**Comparing volume per atom and density in crystals of space group R3m**

The table below collects the volume per atom and density for 16 crystals of space group R3m, computed with SevenNet-l3i5 in SevenNet. Unlike the other columns, the mean atomic mass follows from the formula alone.

| crystal | mean atomic mass (u) | volume per atom (Å³) | density (g/cm³) |
|---|---|---|---|
| Cd5SeS4 | 77 | 26.917 | 4.75 |
| Si3Sn | 51 | 23.950 | 3.52 |
| In4P3N | 71 | 23.365 | 5.03 |
| SiGe3 | 61 | 22.781 | 4.48 |
| Si2Ge3 | 55 | 22.265 | 4.09 |
| CaZrCu2Sn2 | 83 | 21.625 | 6.35 |
| Zn3BeTeS3 | 54 | 21.045 | 4.23 |
| VCu3SeS3 | 52 | 20.403 | 4.24 |
| ZnS | 49 | 20.251 | 3.99 |
| HfSi3O8 | 33 | 20.039 | 2.70 |
| Co2NiRuSi8 | 42 | 13.416 | 5.18 |
| K2TaNbO6 | 45 | 13.391 | 5.56 |
| Ti2AlN | 34 | 13.287 | 4.27 |
| NaNbO3 | 33 | 13.069 | 4.16 |
| Mg2Zn3O5 | 32 | 12.347 | 4.37 |
| YB3C3 | 22 | 9.705 | 3.85 |

As a rough rule in this table, a larger volume per atom goes along with a higher mean atomic mass, with some exceptions. Take Si3Sn and CaZrCu2Sn2, though. The volume per atom of Si3Sn is larger, 23.950 Å³ to 21.625 Å³, but its mean atomic mass, at 51 u, is lower than the 83 u of CaZrCu2Sn2. Split the table into the 4 crystals that contain oxygen and the others, and the mean volume per atom is 14.712 Å³ for the first group and 19.918 Å³ for the second. Of all the crystals here, Cd5SeS4 gives the largest volume per atom, 26.917 Å³, and YB3C3 the smallest volume per atom, 9.705 Å³.